# Table of ionisation energy and minimum direct gap for films with (100) faces

The table lists the ionisation energy and minimum direct gap of 18 films with (100) faces, as calculated with PBE0@PBE in GPAW. The structures entering these calculations were taken from an earlier relaxation with r2SCAN.

| crystal | crystal structure | film | ionisation energy (eV) | minimum direct gap (eV) |
|---|---|---|---|---|
| SiO2(100) | P4_12_12 | 7.6 Å | 9.61 | 8.28 |
| BaClF(100) | P4/nmm | 4.3 Å | 8.59 | 7.58 |
| HfO2(100) | rutile | 12.0 Å | 9.32 | 6.74 |
| BaZrO3(100) | I4/mcm | 6.0 Å | 6.28 | 5.67 |
| HfNbNO3(100) | P2_1 | 9.9 Å | 8.25 | 4.81 |
| MgSb2O6(100) | P4_2/mnm | 9.5 Å | 9.94 | 4.23 |
| BPS4(100) | I-4 | 13.2 Å | 6.53 | 4.03 |
| Cd2TeSe(100) | Pmn2_1 | 4.4 Å | 6.63 | 3.65 |
| Ag3PS4(100) | Pmn2_1 | 11.3 Å | 6.80 | 3.64 |
| SiGe(100) | Ama2 | 3.9 Å, H-capped | 5.72 | 3.49 |
| GaB2As3(100) | Imm2 | 3.6 Å | 6.07 | 3.10 |
| Ga3As2P(100) | I-4m2 | 4.0 Å | 6.05 | 3.08 |
| Ga2SeS(100) | Pmn2_1 | 9.3 Å | 6.00 | 2.97 |
| InI(100) | Cmcm | 9.5 Å | 5.91 | 2.95 |
| Mg5Te3Se2(100) | C2/m | 13.7 Å | 6.05 | 2.64 |
| Pb2SeS(100) | Pmn2_1 | 8.6 Å | 5.31 | 2.43 |
| Si2Sn(100) | I-4m2 | 8.2 Å, H-capped | 5.15 | 2.11 |
| BaCdAsF(100) | P4/nmm | 4.4 Å | 4.39 | 2.10 |

- Of all crystals listed, SiO2(100) has the largest minimum direct gap (8.28 eV), while BaCdAsF(100) has the smallest (2.10 eV).
- As a general tendency, the minimum direct gap is larger where the ionisation energy is higher.
- One exception concerns Mg5Te3Se2(100) and SiGe(100). The ionisation energy is higher for Mg5Te3Se2(100) (6.05 eV) than for SiGe(100) (5.72 eV), while the minimum direct gap of Mg5Te3Se2(100), at 2.64 eV, is smaller than that of SiGe(100), at 3.49 eV.